**Crystals of three elements: computed volume per atom and formation energy**

Here are 11 crystals of three elements. For each one we give the volume per atom and formation energy, calculated with r2SCAN in the unnamed code.

```
crystal	volume per atom (Å³)	formation energy (eV/atom)
BaMgGa3 (I-4m2)	23.67	-0.45
ScTaS2 (P-6m2)	19.98	-1.13
NiSiAs (half-Heusler)	14.99	-0.07
BaSrO4 (P4/mmm)	15.38	-2.06
Pb6SeS5 (P-6m2)	32.91	-0.58
NbVNi4 (Pmmn)	11.96	-0.21
NaZn4Sb2 (R-3m)	22.16	0.02
Hg2AsBr (R-3m)	25.75	-0.12
In2BAs3 (Imm2)	22.79	-0.11
Lu3Sb2S (P-3m1)	24.98	-1.47
In2TeS4 (I4/m)	26.73	-0.52
```

The largest volume per atom belongs to Pb6SeS5 (32.91 Å³). The smallest volume per atom belongs to NbVNi4 (11.96 Å³). There is no clear link between the volume per atom and the formation energy here. The mean volume per atom is 26.15 Å³ for the 4 crystals that contain sulfur. It is 19.53 Å³ for all the others.